## Calculated electron affinity and band gap of films with (11-20) faces that contain nitrogen

The table lists the electron affinity and band gap of 10 films with (11-20) faces that contain nitrogen, calculated with PBE in Quantum ESPRESSO 7.5.

```
crystal              crystal structure                     film  electron affinity (eV)  band gap (eV)
Sc2Al5Ga3N10(11-20)                  –   8 Å, Sc at the surface                     2.1            2.2
In2PN(11-20)                      P3m1                    3.9 Å                     3.8            1.5
ScAlN2(11-20)                     P3m1                    8.3 Å                     2.2            2.1
AlGaPN(11-20)                     P3m1                    5.2 Å                     4.1            1.3
CdGeN2(11-20)                      R3m                    6.7 Å                     4.9            0.4
InAlN2(11-20)                     P3m1                    8.3 Å                     4.3            0.9
ZnSiN2(11-20)                     R-3m                    5.7 Å                     4.3            1.1
HgSnPN(11-20)                     P3m1                    3.9 Å                     3.9            1.3
Al5Ga2N7(11-20)                      –  11 Å, Ga at the surface                     3.5            2.6
Al3B3SbN5(11-20)                     –   9 Å, Sb at the surface                     3.6            1.1
```

The largest band gap in the table belongs to Al5Ga2N7(11-20), at 2.6 eV. The smallest band gap belongs to CdGeN2(11-20), at 0.4 eV. Where the band gap is larger, the electron affinity is usually smaller. AlGaPN(11-20) and Al3B3SbN5(11-20) run against this tendency: AlGaPN(11-20) has the larger band gap (1.3 eV against 1.1 eV), yet its electron affinity is larger (4.1 eV against 3.6 eV). The 3 crystals that contain gallium have a mean band gap of 2.0 eV, the others one of 1.2 eV.